# A table of formation energy and band gap for crystals that contain oxygen

The table lists the formation energy and band gap of 6 crystals that contain oxygen, which I calculated with PW91 in SIESTA.

```
crystal,structure,formation energy (eV/atom),band gap (eV)
Ge3SnO8,C2,-1.47,2.359
LiMnPO4,Fdd2,-2.18,2.174
ScIn3O6,Cm,-2.03,1.377
KScSn2O6,Pmm2,-2.09,1.260
InCoO3,P6_3/mmc,-1.23,0.000
Ta2NbWO8,P2/m,-2.47,0.000
```

Across these crystals, the formation energy shows no clear dependence on the band gap.